### Computed minimum direct gap, shear modulus and lattice parameter a of crystals of space group P3m1

Here are the minimum direct gap, shear modulus and lattice parameter a for 15 crystals of space group P3m1. All values were calculated with r2SCAN+rVV10, using the unnamed plane-wave code.

| crystal | minimum direct gap (eV) | shear modulus (GPa) | a (Å) |
|---|---|---|---|
| Pb3I5Br | 2.5 | 6.64 | 4.54 |
| PbI2 | 2.6 | 6.84 | 4.56 |
| PbBr2 | 2.9 | 7.09 | 4.41 |
| PbCl2 | 3.4 | 7.47 | 4.38 |
| Cd2AsI | 0.2 | 8.49 | 4.48 |
| In4TeSe2S | 0.7 | 15.09 | 4.06 |
| Al4TeSe2S | 1.9 | 18.26 | 3.79 |
| ZrSeS | 1.0 | 24.49 | 3.73 |
| Hf2SeS3 | 1.7 | 26.52 | 3.66 |
| Pb3TeSeS | 0.7 | 29.65 | 4.38 |
| In3As2P | 0.4 | 30.34 | 4.25 |
| GaAlP2 | 2.1 | 52.77 | 3.85 |
| YGaInN3 | 1.9 | 73.22 | 3.28 |
| YAlInN3 | 2.4 | 98.32 | 3.23 |
| GaAlN2 | 3.4 | 121.86 | 3.14 |

Of all the crystals here, GaAlN2 has the highest shear modulus (121.86 GPa), while Pb3I5Br has the lowest (6.64 GPa). Crystals with a higher shear modulus mostly have a smaller lattice parameter a. Compare Pb3TeSeS and Al4TeSe2S: the shear modulus is higher for Pb3TeSeS (29.65 GPa, against 18.26 GPa), but the lattice parameter a is larger (4.38 Å, against 3.79 Å). A further case is In3As2P compared with ZrSeS. Their shear modulus values are 30.34 GPa and 24.49 GPa, so the higher shear modulus belongs to In3As2P, while their lattice parameter a values are 4.25 Å and 3.73 Å, which means the lattice parameter a of In3As2P is larger. In the series PbCl2 7.47 GPa, PbBr2 7.09 GPa, PbI2 6.84 GPa, only one element changes, moving down a group of the periodic table, and the shear modulus falls at every step. Taking the 3 crystals that contain nitrogen on their own, their shear modulus averages 97.80 GPa, against 19.47 GPa for the rest.